Crystals that contain molybdenum and their calculated Debye temperature, shear modulus and volume per atom

Each of the 13 crystals that contain molybdenum in the table was calculated with PBEsol in VASP, and the rows give the resulting Debye temperature, shear modulus and volume per atom.

| crystal | structure | elastic Debye temperature (K) | shear modulus (GPa) | volume per atom (Å³) |
|---|---|---|---|---|
| V2MoB6 | R-3m | 992 | 220 | 8.02 |
| VMoN2 | Imm2 | 875 | 244 | 9.16 |
| MoSi2 | P6_222 | 696 | 159 | 13.24 |
| WMoSi4 | Cmme | 676 | 195 | 13.33 |
| NbAlMoC | P-6m2 | 592 | 127 | 13.69 |
| TiMoP2 | Imm2 | 588 | 111 | 14.36 |
| CrMo | CsCl type | 505 | 119 | 13.29 |
| ZrMoSi | Pnma | 499 | 106 | 16.53 |
| Ga2Mo3 | P4/mbm | 437 | 100 | 14.91 |
| Tl2MoO6 | P-31m | 364 | 56 | 12.77 |
| Ca2WMoO8 | I-4 | 360 | 34 | 12.82 |
| Pt4Mo | I4/m | 346 | 128 | 14.93 |
| K3Mo2IO7 | P6_3/mmc | 190 | 8 | 19.43 |

The shear modulus and the Debye temperature move mostly in the same direction: a higher shear modulus usually goes with a higher Debye temperature. The tendency does not hold for Pt4Mo compared with ZrMoSi. With 128 GPa its shear modulus is higher than the 106 GPa of ZrMoSi, while its Debye temperature of 346 K is lower than 499 K. In the Debye temperature column, the top value is found for V2MoB6 and the bottom value for K3Mo2IO7, 992 K and 190 K respectively. Averaged over the 3 crystals that contain oxygen, the Debye temperature is 305 K, and over the remaining ones it is 621 K.